### The formation energy, band gap and minimum optical phonon frequency of crystals of space group P6_3/m

Calculations with the unnamed code at the PBEsol level furnish the formation energy, band gap and minimum optical phonon frequency of the 10 crystals of space group P6_3/m collected in the following table.

```
crystal,formation energy (eV/atom),band gap (eV),min. optical phonon at Γ (cm⁻¹)
Si3N4,-1.220,4.19,174.0
BaMo3Te3,-0.619,0.00,54.7
Ti4Al3,-0.339,0.00,151.2
Ge3N4,-0.156,2.09,105.0
Si3As3N,-0.044,0.27,48.4
Si3P4,0.077,0.00,-163.5
Si3As4,0.206,0.00,-116.4
Sn3P4,0.261,0.00,-150.2
Ge3Sb4,0.274,0.00,-59.0
Si3Sb4,0.395,0.00,-95.6
```

No crystal in the table exceeds Si3N4 in minimum optical phonon frequency (174.0 cm⁻¹), and none falls below Si3P4 (-163.5 cm⁻¹). Taken as a whole, the table shows the minimum optical phonon frequency decreasing as the formation energy increases, albeit not in every case. Compare Ge3Sb4 with Si3P4. With 0.274 eV/atom against 0.077 eV/atom, Ge3Sb4 has a higher formation energy, yet its minimum optical phonon frequency of -59.0 cm⁻¹ is higher than the -163.5 cm⁻¹ of Si3P4. Averaged over the 3 crystals that contain nitrogen, the minimum optical phonon frequency is 109.1 cm⁻¹, compared with -54.1 cm⁻¹ for the others. In the table of phonon frequencies, a negative value denotes an imaginary frequency, which indicates that the structure is not stable in this form.